For 14 crystals of four elements, the effective electron mass and mean nearest-neighbour distance were calculated with rev-vdW-DF2 using VASP 6.6.1 and are given below. Some of the crystals considered here are hypothetical, and calculations of this type cannot show whether they can be prepared.

```
crystal	electron mass (mₑ)	mean nearest-neighbour distance (Å)
Sc2BiIO4 (P4/mmm)	0.87	2.216
SiAs2TeO8 (Pm)	0.85	1.745
TaPb2SbO6 (Pmm2)	0.50	2.068
AlB4PN4 (Cm)	0.49	1.507
YAlBN3 (Cmcm)	0.47	1.716
Al3GaB2N6 (Cm)	0.42	1.649
AuBiNF (P3m1)	0.41	2.206
LaNbPb2O6 (Pmm2)	0.41	2.092
ScTaPb2O6 (Pmm2)	0.33	2.064
AgBiPCl (R3m)	0.27	2.743
Ge8Te2Se5S (Pm)	0.22	2.585
Sn4TeSeS2 (Pm)	0.22	2.743
GeSb2Te2Se2 (R3m)	0.14	2.879
GeBi2Sb2I2 (R-3m)	0.09	3.105
```

Crystals with a larger mean nearest-neighbour distance tend to have a smaller effective electron mass. Compared with Al3GaB2N6, Sc2BiIO4 has a larger mean nearest-neighbour distance, 2.216 Å against 1.649 Å, and nevertheless a larger effective electron mass, 0.87 mₑ against 0.42 mₑ. Averaged over the 3 crystals that contain germanium, the effective electron mass is 0.15 mₑ. The remaining crystals average 0.48 mₑ.